Point defects in crystals that contain oxygen: maximum atomic spin moment and gap between filled and empty levels

In this section we compare 7 point defects in crystals that contain oxygen. With RPBE in SIESTA, we calculate their maximum atomic spin moment and gap between filled and empty levels, which the table lists. The calculations use crystal structures that we relax beforehand with r2SCAN.

```
crystal	crystal structure	defect	max. spin moment of an atom (μB)	gap between filled and empty levels (eV)
NaNO3	R-3c	N vacancy, cell of 29 atoms	0.369	1.245
Zr2HfTiO8	I-4	Ti vacancy, cell of 47 atoms	0.760	0.269
SrBiClO2	Cmcm	16.7% Se	0.478	0.108
LaYTa2O8	C2	Y-on-Ta antisite (site 1 of 2), cell of 24 atoms	0.534	0.056
LaTa2AlO8	C2	Ta vacancy (6-fold site), cell of 35 atoms	0.143	0.000
ScGaCu2O4	P-3m1	Hg-doped, cell of 32 atoms	0.075	0.000
SrAu2O4	I4_1/a	Rb-doped, cell of 28 atoms	0.082	0.000
```

Crystals with a larger maximum atomic spin moment tend to have a larger gap between filled and empty levels as well. The Y-on-Ta antisite in LaYTa2O8 does not follow this trend. Its maximum atomic spin moment is larger than that of the N vacancy in NaNO3 (0.534 μB against 0.369 μB), but its gap between filled and empty levels is smaller (0.056 eV against 1.245 eV).